The band gaps of 9 crystals that contain germanium were calculated with SCAN, using GPAW, and are given in the table. Geometries come from an earlier relaxation with r2SCAN+rVV10. The mean atomic mass is fixed by the formula and is not a result of the runs.

| crystal | mean atomic mass (u) | band gap (eV) |
|---|---|---|
| Ge4TeSe3 (Pm) | 81.88 | 0.71 |
| GeSnSe2 (Pm) | 87.32 | 0.84 |
| HgGeS (P3m1) | 101.76 | 0.76 |
| GeSnO2 (P4mm) | 55.83 | 0.74 |
| Ge3SnO6 (R3) | 43.26 | 3.24 |
| Ga2Ge2S5 (P-3m1) | 49.45 | 0.00 |
| Ge2PbC (P3m1) | 91.12 | 0.00 |
| Ge2TeSe (Pmc2_1) | 87.96 | 0.66 |
| GeSnS2 (P4mm) | 63.86 | 0.37 |

Mean band gap: 1.30 eV for the 4 crystals that contain tin, 0.43 eV for the others. In this set, mean atomic mass does not follow band gap in any clear way.